**Crystals that contain titanium: net spin moments per atom**

I calculated the net spin moments per atom of 15 crystals that contain titanium with HSE06 in the unnamed code, and the table below lists the results. The crystal structures had been relaxed with PBE before these calculations. The mean atomic mass is not a result of the calculations. It follows from the formula.

| crystal | structure | mean atomic mass (u) | net moment per atom (μB) |
|---|---|---|---|
| HfTiWO6 | Imm2 | 56.24 | 0.22 |
| Ba2Ca2TiRuO8 | Amm2 | 45.12 | 0.14 |
| SrZrTi2O6 | R32 | 37.06 | 0.20 |
| TiRuO4 | Cmmm | 35.49 | 0.33 |
| Ti3InO6 | R3 | 35.44 | 0.30 |
| TiNbO4 | P-42_1m | 34.13 | 0.17 |
| TiNbO4 | I-4m2 | 34.13 | 0.15 |
| TiZnNiO4 | Imma | 33.71 | 0.29 |
| Ca2TiRuO6 | I4/m | 32.51 | 0.20 |
| TiCoO3 | R-3 | 30.96 | 0.60 |
| TiMnO3 | R-3 | 30.16 | 1.00 |
| TiV3O8 | Cmmm | 27.39 | 0.25 |
| TiVO4 | I4_1md | 27.13 | 0.17 |
| TiVO4 | I-4m2 | 27.13 | 0.17 |
| TiVO4 | Cmmm | 27.13 | 0.17 |

I checked whether the net spin moment per atom tracks the mean atomic mass, and in this set it does not in any clear way. TiMnO3 has the largest net spin moment per atom in the table (1.00 μB), and Ba2Ca2TiRuO8 has the smallest net spin moment per atom (0.14 μB).